### Table of net spin moment per atom and Poisson's ratio for crystals of space group P4/mmm that contain cobalt

For each of 10 crystals of space group P4/mmm that contain cobalt, the table gives net spin moment per atom and Poisson's ratio. The values come from calculations with PBE, carried out in VASP.

| crystal | net moment per atom (μB) | Poisson's ratio |
|---|---|---|
| FeCoNi2 | 1.40 | 0.2862 |
| AlCo2Ir | 0.66 | 0.3044 |
| Fe3Co2Pt | 2.02 | 0.3124 |
| InFe2Co | 1.56 | 0.3308 |
| ZnFe2Co | 1.65 | 0.3196 |
| ZnFeCo2 | 1.25 | 0.3091 |
| GaFe2Co | 1.52 | 0.3440 |
| Al2CoPt | 0.19 | 0.3339 |
| AlCo2Cu | 0.32 | 0.3059 |
| TaAlCo2 | 0.44 | 0.3039 |

No clear relation between Poisson's ratio and net spin moment per atom is seen in this table. The Poisson's ratio is highest for GaFe2Co (0.3440) and lowest for FeCoNi2 (0.2862).